### Computed mean nearest-neighbour distance, density and band gap of crystals that contain tellurium

Listed are 7 crystals that contain tellurium with their mean nearest-neighbour distance, density and band gap, all calculated with PBEsol as implemented in ABINIT 10.8.3.

```
crystal     structure  mean nearest-neighbour distance (Å)  density (g/cm³)  band gap (eV)
Bi2TeO2        I4/mmm                                 2.55              9.6            0.0
Cu3SbTe4        P-43m                                 2.70              7.1            0.0
RhTe2            Pa-3                                 2.66              8.8            0.0
ZnCdTe2           R3m                                 2.68              5.8            0.7
TaCu3Te4        P-43m                                 2.59              7.2            1.0
Mg2TeSe          P3m1                                 2.63              3.6            1.7
K3NaTeSeO6         P3                                 2.08              3.5            3.8
```

The densities span 3.5 g/cm³ (K3NaTeSeO6) to 9.6 g/cm³ (Bi2TeO2). Crystals with a larger band gap mostly have a lower density, though not without exception. The tendency does not hold for TaCu3Te4 and Cu3SbTe4. With a larger band gap (1.0 eV against 0.0 eV), TaCu3Te4 still has a higher density (7.2 g/cm³ against 7.1 g/cm³).